# Mean nearest-neighbour distance, minimum optical phonon frequency and formation energy calculated for crystals of space group I-4 that contain sulfur

Using UPET 0.3.1 with PET-OMAD-S, we computed the mean nearest-neighbour distance, minimum optical phonon frequency and formation energy of 14 crystals of space group I-4 that contain sulfur, and the table reports the results. The mean atomic mass needs no calculation, since it follows from the chemical formula alone.

| crystal | mean nearest-neighbour distance (Å) | mean atomic mass (u) | min. optical phonon at Γ (cm⁻¹) | formation energy (eV/atom) |
|---|---|---|---|---|
| InCdSbS4 | 2.51 | 68 | 30.3 | -0.33 |
| ZnCuAgGeS4 | 2.30 | 55 | 60.5 | -0.43 |
| ZnCuAgSnS4 | 2.32 | 60 | 54.2 | -0.43 |
| AlGaAu2S4 | 2.33 | 77 | -39.0 | -0.48 |
| SiSnS4 | 2.18 | 46 | 85.5 | -0.51 |
| AlCdSbS4 | 2.36 | 56 | 47.6 | -0.52 |
| AlPS4 | 2.09 | 31 | 95.2 | -0.58 |
| Ga2HgS4 | 2.32 | 67 | 57.4 | -0.58 |
| ZrCuAgHgS4 | 2.35 | 74 | 37.2 | -0.62 |
| ZnIn2S4 | 2.38 | 60 | 79.4 | -0.64 |
| Na2CuPS4 | 2.30 | 34 | 54.8 | -0.70 |
| ZrSnS4 | 2.41 | 56 | 68.2 | -0.73 |
| HfSnS4 | 2.39 | 71 | 69.5 | -0.73 |
| Li2CuPS4 | 2.18 | 30 | 83.2 | -0.75 |

The mean nearest-neighbour distance ranges from 2.09 Å for AlPS4 to 2.51 Å for InCdSbS4. Crystals with a higher mean atomic mass tend to have a larger mean nearest-neighbour distance as well, although the trend is not strict. An example that departs from the trend is AlGaAu2S4. Its mean atomic mass of 77 u lies above the 56 u of ZrSnS4, yet its mean nearest-neighbour distance is smaller: 2.33 Å against 2.41 Å. A negative value among the phonon frequencies below stands for an imaginary frequency, and it signals that this form of the structure is not stable.